Here we have 19 films with (100) faces. For each one the table gives the surface energy and work function. These are calculated values, from LDA runs in SIESTA 5.4.2.

```
crystal        crystal structure    film  surface energy (J/m²)  work function (eV)
FeNi(100)                   Pmmn   3.8 Å                   3.33                4.20
Ni6Pt(100)                  C2/m   9.9 Å                   3.27                4.81
Ir5Ru(100)                  C2/m   6.6 Å                   3.23                5.50
Nb2WMo2(100)                C2/m  13.0 Å                   3.21                3.52
NiGe(100)                   Pnma   8.0 Å                   2.33                4.72
LiZrSiP(100)              P4/nmm   5.3 Å                   2.27                4.01
OsSb2(100)                  Pnnm   6.0 Å                   2.25                4.65
Sc2Ni2Sn(100)             P4/mbm  10.5 Å                   1.91                2.94
InNiAg(100)                 I4mm   7.9 Å                   1.66                4.25
PdSi(100)                 P4/nmm  13.6 Å                   1.62                4.90
ZrHfAs4(100)              Pmn2_1   5.5 Å                   1.59                4.64
Y3Au2(100)                P4/mbm  12.1 Å                   1.59                3.15
PtIrGe2(100)              Pmn2_1   3.6 Å                   1.56                4.95
CaPd2Si2(100)             I4/mmm   4.2 Å                   1.53                4.10
TiGaSb(100)                 Fdd2   3.9 Å                   1.35                4.53
Ca4SbPO(100)                I4mm   6.8 Å                   1.11                3.01
BaNiAgP2(100)              I-4m2   4.1 Å                   0.96                4.47
InBi(100)                 P4/nmm   7.3 Å                   0.57                4.05
InSb(100)                  I-4m2  17.4 Å                   0.56                4.34
```

Now compare work function and surface energy. In this table there is no clear relation between them.